Elastic constant C11, density and elastic constant C12 for a set of crystals that contain gallium

Consider 11 crystals that contain gallium. For each of them, elastic constant C11, density and elastic constant C12 were calculated with PET-OMat-S+D3(BJ), using UPET, and the results are collected in the table.

```
crystal,structure,C11 (GPa),density (g/cm³),C12 (GPa)
GaAlP2,R3m,160.1,3.258,52.33
Al2Ga2InP5,R3m,143.6,3.624,49.64
Al4Ga2Sb4AsP,P3m1,106.1,4.416,38.31
GaIn3TeSeS2,P3m1,70.7,5.084,23.59
SrGaGeH,P3m1,135.6,5.128,28.68
Ga4SeC2S,I-4,164.0,5.247,65.05
Ga7InTe3Se5,P3m1,74.6,5.301,21.26
Ga3In2Sb5,I-4m2,81.3,5.575,20.57
GaTlSeS,P-6m2,70.1,6.166,21.68
Al2GaInN4,P4/mmm,427.9,6.195,44.80
Ga3In2N5,R3m,265.2,6.412,88.08
```

Of all entries, Ga3In2N5 shows the highest density (6.412 g/cm³), while GaAlP2 shows the lowest (3.258 g/cm³). No clear connection between elastic constant C11 and density can be read from these values. Averaged over the 3 crystals that contain phosphorus, the density comes to 3.766 g/cm³, compared with 5.639 g/cm³ for the rest.